**Computed shear modulus and volume per atom for crystals of two elements**

For 13 crystals of two elements, we calculated the shear modulus and volume per atom with rVV10, using the unnamed plane-wave code. The results are collected in the table below.

<table>
<tr><th>crystal</th><th>structure</th><th>shear modulus (GPa)</th><th>volume per atom (Å³)</th></tr>
<tr><td>PbBr2</td><td>P3m1</td><td>7.48</td><td>35.47</td></tr>
<tr><td>SbTe</td><td>P-3m1</td><td>22.22</td><td>33.88</td></tr>
<tr><td>NiO2</td><td>CdI2 type</td><td>46.46</td><td>9.99</td></tr>
<tr><td>MgAu</td><td>CsCl type</td><td>29.31</td><td>18.31</td></tr>
<tr><td>MoTe2</td><td>CdI2 type</td><td>21.41</td><td>26.58</td></tr>
<tr><td>ZnI2</td><td>P4_2/nmc</td><td>8.85</td><td>36.30</td></tr>
<tr><td>Bi2Te3</td><td>R3m</td><td>15.23</td><td>36.63</td></tr>
<tr><td>PdSe2</td><td>Pa-3</td><td>16.96</td><td>21.19</td></tr>
<tr><td>WO2</td><td>R3m</td><td>62.72</td><td>11.70</td></tr>
<tr><td>CdTe</td><td>rock salt</td><td>18.88</td><td>29.24</td></tr>
<tr><td>GeTe</td><td>Pnma</td><td>22.42</td><td>29.14</td></tr>
<tr><td>WTe2</td><td>R3m</td><td>26.08</td><td>26.76</td></tr>
<tr><td>SnO</td><td>Pnma</td><td>11.32</td><td>19.80</td></tr>
</table>

The shear modulus is highest for WO2 (62.72 GPa) and lowest for PbBr2 (7.48 GPa). Crystals with a larger volume per atom tend to have a lower shear modulus, though not necessarily without exceptions. SbTe and SnO run against this pattern. SbTe has the larger volume per atom (33.88 Å³ vs. 19.80 Å³), and still its shear modulus, 22.22 GPa, is higher than the 11.32 GPa found for SnO. Of the crystals listed, 3 contain oxygen. Their shear modulus averages 40.17 GPa, against 18.88 GPa for the remaining ones.